The following 12 crystals of space group R-3m are shown with minimum direct gaps. The calculations used evGW0@r2SCAN and were run in VASP. The structures were not relaxed with the method used here. They were relaxed with r2SCAN first. The mean atomic mass is not a calculated result. It follows from the formula.

| crystal | minimum direct gap (eV) | mean atomic mass (u) |
|---|---|---|
| ZrPbN2 | 1.5 | 82 |
| GaInN2 | 1.5 | 53 |
| SrZrN2 | 1.4 | 52 |
| Zr3HfO8 | 5.5 | 48 |
| YGaN2 | 2.9 | 47 |
| BaCN2 | 6.0 | 44 |
| CaZrN2 | 2.0 | 40 |
| CdCN2 | 4.1 | 38 |
| ScGaN2 | 4.3 | 36 |
| GaAlN2 | 4.6 | 31 |
| ZnCN2 | 5.2 | 26 |
| MgCN2 | 7.0 | 16 |

- The minimum direct gap ranges from 1.4 eV for SrZrN2 to 7.0 eV for MgCN2.
- Most pairs of crystals follow one pattern. The one with the larger minimum direct gap has the lower mean atomic mass.
- This does not hold for Zr3HfO8 and CdCN2. Zr3HfO8 has the larger minimum direct gap of the two, 5.5 eV against 4.1 eV. Its mean atomic mass of 48 u is higher than the 38 u of CdCN2.
- The table can be split by whether the crystals contain carbon. The 4 that do have a mean minimum direct gap of 5.6 eV. The others have a mean of 3.0 eV.